Each row of the table is one of 12 crystals of space group R-3m. The columns give the minimum optical phonon frequency, formation energy, mean nearest-neighbour distance and density. All entries were obtained with PBEsol in Quantum ESPRESSO.

| crystal | min. optical phonon at Γ (cm⁻¹) | formation energy (eV/atom) | mean nearest-neighbour distance (Å) | density (g/cm³) |
|---|---|---|---|---|
| LiAgH2 | −361.51 | −0.074 | 2.07 | 5.34 |
| RbTaN2 | −60.70 | −0.858 | 2.31 | 8.58 |
| CoAgO2 | −54.77 | −0.726 | 2.07 | 7.96 |
| AuIrSe2 | 64.24 | −0.154 | 2.43 | 10.39 |
| CaSnN2 | 76.60 | 0.027 | 2.04 | 4.14 |
| AuIrS2 | 78.48 | −0.356 | 2.31 | 9.99 |
| Cs2MgS2O6 | 79.37 | −1.900 | 1.87 | 4.10 |
| MgHgS2 | 83.39 | −0.767 | 2.38 | 5.03 |
| HfSi5N8 | 107.71 | −1.066 | 1.84 | 5.57 |
| CaHfN2 | 144.07 | −1.766 | 2.29 | 8.00 |
| KCoO2 | 146.39 | −1.258 | 2.10 | 4.99 |
| NaHF2 | 152.20 | −2.289 | 1.44 | 2.13 |

Where the formation energy is higher, the minimum optical phonon frequency is mostly lower. An exception appears with CaSnN2 and RbTaN2. With 0.027 eV/atom, CaSnN2 has the higher formation energy, while RbTaN2 has −0.858 eV/atom. The minimum optical phonon frequency of CaSnN2, 76.60 cm⁻¹, is higher than the −60.70 cm⁻¹ of RbTaN2. Negative entries in the phonon table stand for imaginary frequencies. An imaginary frequency means that the structure is not stable in this form.